I calculated the maximum zone-centre phonon frequency without LO shift, Poisson's ratio and longitudinal speed of sound of 11 crystals that contain tantalum with PET-OMat-S, using UPET 0.3.1, and the values are collected in the table below.

| crystal | structure | max. phonon at Γ, no LO shift (cm⁻¹) | Poisson's ratio | longitudinal speed of sound (km/s) |
|---|---|---|---|---|
| Zr2TaCo3 | Cm | 285 | 0.41 | 4.44 |
| Ta5NbC2N4 | Cm | 754 | 0.26 | 6.39 |
| Ta2Si3C5 | R3m | 805 | 0.28 | 6.88 |
| TaSi3Ge4 | P-43m | 354 | 0.33 | 4.58 |
| TaCrN2 | Imm2 | 672 | 0.27 | 7.36 |
| TaNb2Ge6 | C222 | 253 | 0.24 | 5.47 |
| TaW2C3 | P-6m2 | 704 | 0.23 | 6.55 |
| Ta2W3N5 | P-6m2 | 579 | 0.31 | 5.94 |
| TaVO4 | P2_1/c | 840 | 0.29 | 6.91 |
| Ta3NbNi8 | P3m1 | 380 | 0.34 | 5.17 |
| TaCrN2 | P-6m2 | 664 | 0.23 | 6.67 |

Where the longitudinal speed of sound is higher, the maximum zone-centre phonon frequency without LO shift is mostly higher as well. I'd point out TaCrN2 (Imm2) and Ta5NbC2N4 as a counterexample. TaCrN2 (Imm2) has a longitudinal speed of sound of 7.36 km/s and Ta5NbC2N4 one of 6.39 km/s, while their maximum zone-centre phonon frequencies without LO shift are 672 cm⁻¹ and 754 cm⁻¹, so the maximum zone-centre phonon frequency without LO shift of TaCrN2 (Imm2) is lower. A further case is TaNb2Ge6 compared with TaSi3Ge4. With 5.47 km/s against 4.58 km/s, TaNb2Ge6 has a higher longitudinal speed of sound, though its maximum zone-centre phonon frequency without LO shift is lower, at 253 cm⁻¹ for TaNb2Ge6 and 354 cm⁻¹ for TaSi3Ge4. Of all the crystals here, TaCrN2 (Imm2) has the highest longitudinal speed of sound, 7.36 km/s, and Zr2TaCo3 the lowest longitudinal speed of sound, 4.44 km/s.